### Table of band gap, minimum optical phonon frequency and lattice parameter a for crystals of space group P2_13

I calculated the band gap, minimum optical phonon frequency and lattice parameter a of 7 crystals of space group P2_13 with PBE in GPAW, and the table below lists the results.

\begin{tabular}{lrrr}
\hline
crystal & band gap (eV) & min. optical phonon at Γ (cm⁻¹) & a (Å) \\
\hline
CoGe & 0.0 & 136 & 4.64 \\
CoSi & 0.0 & 187 & 4.44 \\
FeSi & 0.1 & 206 & 4.46 \\
OsSi & 0.5 & 121 & 4.79 \\
PtGe & 0.0 & 40 & 5.12 \\
RuSi & 0.2 & 158 & 4.74 \\
PtSi & 0.0 & 48 & 4.96 \\
\hline
\end{tabular}

Where the lattice parameter a is larger, the minimum optical phonon frequency is usually lower. The rule is not strict. One exception is FeSi: its lattice parameter a is larger than that of CoSi (4.46 Å against 4.44 Å), yet its minimum optical phonon frequency is higher (206 cm⁻¹ against 187 cm⁻¹). The minimum optical phonon frequency of FeSi, 206 cm⁻¹, is the highest minimum optical phonon frequency here, while that of PtGe, 40 cm⁻¹, is the lowest minimum optical phonon frequency.